# Summary of Fermi velocities for crystals of space group P3m1 that contain nitrogen

Using VASP with r2SCAN, we calculated the Fermi velocities of 15 crystals of space group P3m1 that contain nitrogen. The table summarizes the values. The crystal structures had been relaxed with PBEsol before these calculations were run. The mean atomic mass in the table is not a result of the calculations. It follows directly from the formula.

| crystal | mean atomic mass (u) | mean Fermi velocity (×10⁵ m/s) |
|---|---|---|
| MnSnBiN | 99.16 | 5.496 |
| GaInSbN | 80.08 | 5.327 |
| MnSnSbN | 77.35 | 4.405 |
| TaCrN2 | 65.24 | 4.269 |
| In2AsN | 79.64 | 3.874 |
| Nb2CN | 52.96 | 3.851 |
| WMoN2 | 76.95 | 3.828 |
| ZrMoCN | 53.30 | 3.363 |
| HfTaCN | 96.36 | 3.279 |
| TiNbN2 | 42.20 | 3.030 |
| NiSiN2 | 28.70 | 2.680 |
| TiMoN2 | 42.96 | 2.493 |
| Co2BrN | 52.94 | 2.274 |
| TiAlN2 | 25.72 | 2.083 |
| EuGeN2 | 63.15 | 1.344 |

The mean atomic mass and the Fermi velocity mostly move in the same direction. A crystal with a higher mean atomic mass usually also has a higher Fermi velocity. Comparing HfTaCN with TaCrN2 shows an exception. The mean atomic mass of HfTaCN is higher (96.36 u against 65.24 u), while its Fermi velocity is lower (3.279 ×10⁵ m/s against 4.269 ×10⁵ m/s). The Fermi velocity ranges from 1.344 ×10⁵ m/s for EuGeN2 to 5.496 ×10⁵ m/s for MnSnBiN.